This table records the lattice parameter a, Poisson's ratio and elastic constant C12 obtained for 7 crystals of space group P6_3mc. All values were calculated with rVV10 in the unnamed plane-wave code.

\begin{tabular}{lrrr}
\hline
crystal & a (Å) & Poisson's ratio & C12 (GPa) \\
\hline
In2SeS & 4.03 & 0.296 & 21.9 \\
WTeSe & 3.47 & 0.221 & 30.1 \\
ZrTeSe & 3.85 & 0.320 & 34.0 \\
MoTeSe & 3.48 & 0.236 & 35.0 \\
ZnPbS2 & 3.93 & 0.342 & 36.9 \\
NiSe2 & 3.60 & 0.364 & 53.9 \\
NiS2 & 3.39 & 0.322 & 63.7 \\
\hline
\end{tabular}

- Of all entries, the Poisson's ratio of NiSe2 was highest (0.364), and that of WTeSe was lowest (0.221).
- As a tendency, the Poisson's ratio was higher for crystals with a higher elastic constant C12.
- WTeSe and In2SeS did not follow this tendency. WTeSe had the higher elastic constant C12 of the two (30.1 GPa against 21.9 GPa), but its Poisson's ratio of 0.221 was lower than the 0.296 of In2SeS.
- Of the entries, 3 contain tellurium. Their mean Poisson's ratio was 0.259, compared with 0.331 for the others.